Below are lattice parameter a and density of 7 crystals of space group P6_3mc that contain germanium. None of the values is measured. They were computed in tblite with GFN1-xTB. Mean atomic mass is derived from the formula. It is not an output of the calculations.

```json
[
  {"crystal": "SiGe", "mean atomic mass (u)": 50, "a (Å)": 4.02, "density (g/cm³)": 3.6},
  {"crystal": "Ge3C", "mean atomic mass (u)": 57, "a (Å)": 3.76, "density (g/cm³)": 5.1},
  {"crystal": "Ge3Sn", "mean atomic mass (u)": 84, "a (Å)": 4.19, "density (g/cm³)": 5.3},
  {"crystal": "GeC", "mean atomic mass (u)": 42, "a (Å)": 3.27, "density (g/cm³)": 5.7},
  {"crystal": "Si2GeC3", "mean atomic mass (u)": 27, "a (Å)": 3.20, "density (g/cm³)": 3.9},
  {"crystal": "SiGe2Sn", "mean atomic mass (u)": 73, "a (Å)": 4.18, "density (g/cm³)": 4.7},
  {"crystal": "SiGe3", "mean atomic mass (u)": 61, "a (Å)": 4.06, "density (g/cm³)": 4.3}
]
```

The mean atomic mass and the lattice parameter a tend to rise together. Crystals with a higher mean atomic mass mostly have a larger lattice parameter a. Compare Ge3C with SiGe. The mean atomic mass of Ge3C is higher, at 57 u against 50 u. The lattice parameter a of Ge3C is smaller, at 3.76 Å against 4.02 Å. This breaks the trend.